Computed change in volume per atom and maximum gap near the Fermi level of selected silver-doped crystals

The following change in volume per atom and maximum gap near the Fermi level of 7 silver-doped crystals come from calculations I ran in VASP 6.6.1 with r2SCAN.

```
crystal    crystal structure                      defect  change in volume (%)  max. gap near the Fermi level (eV)
ZnCdO2                   R3m  Ag-doped, cell of 28 atoms                  −0.8                                0.21
Cu2HgGeS4              I-42m  Ag-doped, cell of 32 atoms                  −0.7                                0.44
Sc4C3                  I-43d  Ag-doped, cell of 28 atoms                  −0.6                                0.65
Cd3HgS4                P-43m  Ag-doped, cell of 32 atoms                  −0.7                                0.91
MgPbSe2                 R-3m  Ag-doped, cell of 28 atoms                  −0.2                                1.19
Na3BiO4                 P2/c  Ag-doped, cell of 32 atoms                   1.3                                2.09
Na2Ta4O11               R-3c  Ag-doped, cell of 34 atoms                   0.2                                3.34
```

- Ag-doped Na3BiO4 has the largest change in volume per atom in the table, at 1.3 %, and Ag-doped ZnCdO2 the smallest, at −0.8 %.
- As a rule, a larger maximum gap near the Fermi level goes with a larger change in volume per atom in this table, with some exceptions.
- The tendency does not hold for Ag-doped Cd3HgS4 and Ag-doped Sc4C3. Although Ag-doped Cd3HgS4 has the larger maximum gap near the Fermi level, 0.91 eV compared with 0.65 eV, its change in volume per atom of −0.7 % is smaller than the −0.6 % of Ag-doped Sc4C3.
- Mean change in volume per atom: 0.2 % for the 3 crystals that contain oxygen, −0.5 % for the rest.